Each row of the table is one of 6 point defects in crystals that contain tellurium. The columns give the maximum gap near the Fermi level and maximum atomic spin moment from HSE06 calculations. VASP was used for all of them. The atomic positions and cells had already been relaxed with r2SCAN+rVV10.

\begin{tabular}{lrrrr}
\hline
crystal & crystal structure & defect & max. gap near the Fermi level (eV) & max. spin moment of an atom (μB) \\
\hline
W2Mo2TeSe7 & Cm & Mo-on-Se antisite (site 1 of 7), cell of 24 atoms & 0.945 & 2.06 \\
ScGeBi3Te7 & P3m1 & Bi vacancy (site 2 of 3), cell of 35 atoms & 0.895 & 0.17 \\
GeBi2Te4 & R-3m & Mo-doped, cell of 28 atoms & 0.870 & 2.51 \\
WTe2 & P6\_3/mmc & 5.56\% Ti & 0.746 & 0.25 \\
Sb2Te3 & R-3m & Mn-doped, cell of 35 atoms & 0.475 & 4.44 \\
Mo2Te3Se & P3m1 & Te vacancy (site 3 of 3), cell of 23 atoms & 0.320 & 0.04 \\
\hline
\end{tabular}

For these crystals, the maximum gap near the Fermi level and the maximum atomic spin moment appear unrelated. The Mo-on-Se antisite in W2Mo2TeSe7 has the largest maximum gap near the Fermi level here, 0.945 eV. The Te vacancy in Mo2Te3Se has the smallest, 0.320 eV.